What you see in the table are the formation energy and volume per atom of 11 crystals that contain tin, calculated with SevenNet-0 using SevenNet. Keep in mind that the mean atomic mass comes from the formula, not from the calculations.

```
crystal             formation energy (eV/atom)  mean atomic mass (u)  volume per atom (Å³)
Ge3SnO8 (P2/m)                           −1.64                  38.7                 10.43
SnSiO4 (I4_1/amd)                        −2.12                  35.1                 11.08
ZrHf2SnO8 (Pmm2)                         −2.98                  57.9                 11.61
LiAlSn2O6 (P4/mmm)                       −1.27                  36.7                 12.88
Mg5Sn2O7 (C2/m)                          −2.16                  33.6                 12.94
Li3ZnSn (R3m)                            −0.33                  41.0                 17.00
CeCuSn (P6_3/mmc)                        −0.48                 107.5                 23.30
Sr6SnPbO2 (Fm-3m)                        −1.52                  88.4                 28.15
BaSn5 (P6/mmm)                           −0.33                 121.8                 31.07
Sn3Bi2 (Pn-3m)                            0.13                 154.8                 39.68
KSnI2Br (P4/mmm)                         −1.08                  98.3                 45.11
```

The mean atomic mass and the formation energy mostly go up together here. Where the mean atomic mass is higher, the formation energy is usually higher too. Not every pair fits. For ZrHf2SnO8 the mean atomic mass is 57.9 u and for LiAlSn2O6 it is 36.7 u, so ZrHf2SnO8 is ahead there. Its formation energy, however, is lower: −2.98 eV/atom for ZrHf2SnO8, −1.27 eV/atom for LiAlSn2O6. A quick split helps here: the 6 crystals that contain oxygen come to −1.95 eV/atom in mean formation energy, the others to −0.42 eV/atom.